The following 11 crystals that contain cobalt were calculated with SevenNet-0 in SevenNet, and the table reports their maximum zone-centre phonon frequency without LO shift, density, minimum optical phonon frequency and volume per atom.

```
crystal         structure  max. phonon at Γ, no LO shift (cm⁻¹)  density (g/cm³)  min. optical phonon at Γ (cm⁻¹)  volume per atom (Å³)
Co3Sn2Te2            R-3m                                   310             8.48                            49.91                18.734
CoAg3                Cmmm                                   212             9.80                           -46.24                16.198
CoAu2Pd3Sn2          Pmm2                                   154            12.38                            15.46                16.920
Co2Pb3              P-4c2                                   160            12.01                           -59.99                20.454
ZrCoBC             P4/nmm                                  1016             6.64                            94.94                10.818
Ga3Co2              P-4c2                                   301             7.76                           -42.32                13.988
MnFeCo2              P4mm                                   341             9.12                           126.15                10.413
Co3IrSiGe              Pm                                   389            10.70                            59.13                12.148
YCo4Ni              P-6m2                                   277             7.67                            84.57                13.827
Ga2FeCo            Pmc2_1                                   239             8.34                            66.09                12.652
AlCoNi       half-Heusler                                   311             5.85                           214.00                13.687
```

Among the crystals listed, Co2Pb3 has the largest volume per atom, at 20.454 Å³, while MnFeCo2 has the smallest, at 10.413 Å³. Crystals with a higher minimum optical phonon frequency tend to have a smaller volume per atom, although the trend is not without exceptions. A case that does not fit is the comparison of Co3Sn2Te2 (minimum optical phonon frequency 49.91 cm⁻¹, volume per atom 18.734 Å³) with CoAg3 (minimum optical phonon frequency -46.24 cm⁻¹, volume per atom 16.198 Å³), where the higher minimum optical phonon frequency is accompanied by a larger volume per atom.

In the table of phonon frequencies, negative values denote imaginary frequencies. Where these appear, the structure is not stable in the form given.